**Table of density and mean nearest-neighbour distance for crystals that contain carbon**

10 crystals that contain carbon were calculated with PBEsol in VASP. The table gives their density and mean nearest-neighbour distance. Mean atomic mass needs no calculation. The formula fixes it.

\begin{tabular}{lrrr}
\hline
crystal & density (g/cm³) & mean nearest-neighbour distance (Å) & mean atomic mass (u) \\
\hline
CdAgC12 (P6/mmm) & 3.010 & 1.72 & 26.03 \\
GeC3 (P-4m2) & 5.299 & 1.72 & 27.17 \\
NbBC2 (P6\_3mc) & 5.254 & 1.76 & 31.93 \\
V2WC3 (P-62c) & 9.390 & 2.12 & 53.63 \\
WMo3C4 (P6\_3/mmc) & 10.471 & 2.19 & 64.97 \\
Zr2HfCN2 (P3m1) & 9.271 & 2.27 & 66.83 \\
TaNbCN (P31m) & 11.366 & 2.23 & 74.97 \\
Hf3TiAl2C2 (P-3m1) & 8.778 & 2.39 & 82.67 \\
Hf6CN5 (P-3m1) & 13.901 & 2.25 & 96.08 \\
Ta3CN2 (Pmm2) & 14.050 & 2.09 & 97.15 \\
\hline
\end{tabular}

Crystals with a larger mean nearest-neighbour distance mostly have a higher mean atomic mass as well. The trend breaks for Zr2HfCN2 and Ta3CN2. Although the mean nearest-neighbour distance of Zr2HfCN2 is larger, at 2.27 Å against 2.09 Å, its mean atomic mass of 66.83 u is lower than the 97.15 u of Ta3CN2. With mean nearest-neighbour distances of 2.27 Å and 2.25 Å, Zr2HfCN2 and Hf6CN5 are almost equal in mean nearest-neighbour distance, while their mean atomic masses of 66.83 u and 96.08 u differ clearly.